This record gives calculated change in volume per atom, substitution energy and distance to the site's neighbours for 10 tin-doped crystals. The calculations were run in MACE 0.3.16 with MACE-MPA-0.

```
crystal,crystal structure,defect,change in volume (%),substitution energy (eV),mean distance to neighbours (Å)
CoSi,P2_13,"Sn-doped, cell of 32 atoms",2.9,2.459,2.641
Sc2Ge2Te4Se,Cm,"Sn-doped, cell of 36 atoms",1.8,2.352,3.100
HfPdSi,Pnma,"Sn-doped, cell of 24 atoms",2.5,1.456,2.794
AlPt3,Cu3Au type,"Sn-doped, cell of 32 atoms",1.3,1.236,2.840
TiNbAl2Ru4,R-3m,"Sn-doped, cell of 32 atoms",0.9,0.930,2.710
Al3GaAs2P2,Pm,"Sn-doped, cell of 32 atoms",0.8,0.891,2.579
In2Ge2O7,Fd-3m,"Sn-doped, cell of 44 atoms",0.2,0.644,2.087
AlSb,wurtzite,"Sn-doped, cell of 36 atoms",0.9,0.526,2.841
Ga2InSb2As,P3m1,"Sn-doped, cell of 24 atoms",-0.1,0.499,2.741
Ti,P6/mmm,"Sn-doped, cell of 36 atoms",0.1,-0.876,2.995
```

A larger change in volume per atom mostly went together with a higher substitution energy. The trend did not hold for Sn-doped AlSb compared with Sn-doped Al3GaAs2P2. Although Sn-doped AlSb had the larger change in volume per atom (0.9 % versus 0.8 %), its substitution energy (0.526 eV) was lower than that of Sn-doped Al3GaAs2P2 (0.891 eV). Only neutral defects were considered. The energies given assumed that atoms were exchanged with the pure elements.